**Calculated defect formation energy and maximum shift of a host atom of point defects in crystals that contain carbon**

Using VASP 6.6.1, we computed the defect formation energy and maximum shift of a host atom of 10 point defects in crystals that contain carbon at the PBEsol level. The results are listed in the table.

| crystal | crystal structure | defect | defect formation energy (eV) | max. shift of a host atom (Å) |
|---|---|---|---|---|
| HfSiC2 | P3m1 | Hf vacancy (site 1 of 3), cell of 35 atoms | 7.6 | 0.20 |
| Ti2CN | P-3m1 | Ti vacancy (next to 3 C and 3 N), cell of 47 atoms | 6.6 | 0.10 |
| Hf4CN3 | R-3m | N vacancy (site 1 of 2), cell of 31 atoms | 3.5 | 0.04 |
| KAgMo2C2 | P-6m2 | Ag-on-C antisite, cell of 24 atoms | 2.7 | 0.40 |
| TiSiC2 | P3m1 | C vacancy (next to 3 Si and 1 Ti), −1.5% biaxial strain in the (0001) plane, cell of 31 atoms | 1.8 | 0.20 |
| Si5GeC6 | P3m1 | Ge-on-Si antisite (site 4 of 5), cell of 48 atoms | 1.3 | 0.07 |
| Si3C | P3m1 | C-on-Si antisite (site 3 of 9), cell of 36 atoms | −0.6 | 0.52 |
| TaWC2 | P-6m2 | Ta-on-W antisite, cell of 32 atoms | −1.1 | 0.02 |
| Al8BC5 | R-3m | N interstitial, cell of 43 atoms | −1.3 | 0.41 |
| Zr4C3N | Pm-3m | N-on-C antisite, cell of 32 atoms | −2.2 | 0.01 |

The defect formation energy does not follow the maximum shift of a host atom in any clear way across the table. Values of the defect formation energy span the interval between −2.2 eV, found for the N-on-C antisite in Zr4C3N, and 7.6 eV, found for the Hf vacancy in HfSiC2. Only neutral defects are considered here, and the energies assume that atoms are exchanged with the pure elements.